Band gaps for crystals of space group R3m that contain oxygen: calculated values

Below, the band gaps are listed for 6 crystals of space group R3m that contain oxygen. These values were obtained from calculations with revTPSS in VASP 6.6.1. Before these calculations, the structures were relaxed with r2SCAN. The mean atomic mass is not a result of the calculations but follows directly from the formula.

| crystal | mean atomic mass (u) | band gap (eV) |
|---|---|---|
| MgZnO2 | 30 | 1.6 |
| LiNO3 | 14 | 2.8 |
| HgNO3 | 53 | 0.0 |
| NaNO3 | 17 | 2.9 |
| KNO3 | 20 | 3.3 |
| MgZn3O4 | 36 | 1.0 |

Of all crystals listed, KNO3 has the largest band gap, at 3.3 eV, and HgNO3 the smallest, at 0.0 eV. The band gap and the mean atomic mass broadly run in opposite directions: the crystals with a larger band gap mostly have a lower mean atomic mass. Against this tendency, KNO3 has a larger band gap than LiNO3 (3.3 eV against 2.8 eV) and still a higher mean atomic mass (20 u against 14 u). When one element is exchanged for heavier members of the same group, as in LiNO3 2.8 eV, NaNO3 2.9 eV, KNO3 3.3 eV, the band gap rises at each step.